The table gives the density of states near the Fermi level and mean nearest-neighbour distance of 18 crystals that contain lead, all of which I computed at the r2SCAN+SOC level using the unnamed plane-wave code.

| crystal | structure | DOS within 0.2 eV of the Fermi level (states/eV per atom) | mean nearest-neighbour distance (Å) |
|---|---|---|---|
| La3Pb | Cu3Au type | 1.35 | 3.58 |
| K4PbP2 | R-3m | 0.88 | 3.04 |
| ThPb2 | P4/nmm | 0.55 | 3.24 |
| Y2InPb5 | I4/mmm | 0.52 | 3.38 |
| Co2Sn3Pb | Fmm2 | 0.50 | 2.72 |
| PbBi | P4/mmm | 0.50 | 3.53 |
| PtPbTeSe | P4/mmm | 0.44 | 2.88 |
| Ca6PbBiN2 | Fm-3m | 0.41 | 2.65 |
| CaPb2 | P6_3/mmc | 0.36 | 3.31 |
| HgPbTeS | P4/mmm | 0.36 | 2.94 |
| AuPb | NiAs type | 0.34 | 2.89 |
| ThCu2Pb2 | P4/nmm | 0.29 | 2.75 |
| ZnCu2PbSe2S2 | Fmm2 | 0.26 | 2.37 |
| Si5Pb3 | Pmm2 | 0.22 | 2.50 |
| Si2SnPb5 | P3m1 | 0.20 | 2.72 |
| Ge2Pb3C | P3m1 | 0.19 | 2.52 |
| Ge3Pb2C | P3m1 | 0.16 | 2.32 |
| SiGe4Pb3 | P-43m | 0.10 | 2.56 |

The mean nearest-neighbour distance ranges from 2.32 Å for Ge3Pb2C to 3.58 Å for La3Pb. A larger mean nearest-neighbour distance mostly goes along with a higher density of states near the Fermi level in this set. An exception: CaPb2 has a larger mean nearest-neighbour distance than Co2Sn3Pb (3.31 Å against 2.72 Å), yet its density of states near the Fermi level of 0.36 states/eV per atom is lower than the 0.50 states/eV per atom of Co2Sn3Pb. Although the mean nearest-neighbour distance of La3Pb (3.58 Å) is close to that of PbBi (3.53 Å), their densities of states near the Fermi level differ markedly, at 1.35 states/eV per atom and 0.50 states/eV per atom.